# Point defects in crystals that contain cobalt, calculated distance to the site's neighbours and substitution energy

The distance to the site's neighbours and substitution energy of 10 point defects in crystals that contain cobalt were calculated with PET-OMat-S in UPET 0.3.1 and are listed below.

```
crystal	crystal structure	defect	mean distance to neighbours (Å)	substitution energy (eV)
CoMo3B3	Cmcm	Mn-doped, cell of 42 atoms	2.0869	0.248
HfCo4Ge6	I-42m	Sb-doped, cell of 33 atoms	2.4250	0.918
TiCo3	Cu3Au type	Mn-doped, cell of 32 atoms	2.4618	1.172
Co2B	I4/mcm	Mn-doped, cell of 24 atoms	2.4723	-0.164
FeCo	CsCl type	Ti-doped, cell of 32 atoms	2.5044	-0.244
TiAlCo2	Heusler	Fe-doped, cell of 32 atoms	2.5148	0.188
Fe3Co2Ni	P-3m1	Pt-doped, cell of 36 atoms	2.5639	-0.247
Co3W	P6_3/mmc	Nb-doped, cell of 24 atoms	2.5766	-0.350
Co	fcc	Ag-doped, cell of 27 atoms	2.5792	1.357
Al7Co	P-1	Mn-doped, cell of 32 atoms	2.7455	0.259
```

There is no clear relation between the distance to the site's neighbours and the substitution energy of these crystals. Nb-doped Co3W and Ag-doped Co have nearly the same distance to the site's neighbours (2.5766 Å and 2.5792 Å) but clearly different substitution energies: -0.350 eV and 1.357 eV. Range of the distance to the site's neighbours: from 2.0869 Å for Mn-doped CoMo3B3 to 2.7455 Å for Mn-doped Al7Co.

The energies below are for neutral defects, with the pure elements as the source and sink of exchanged atoms.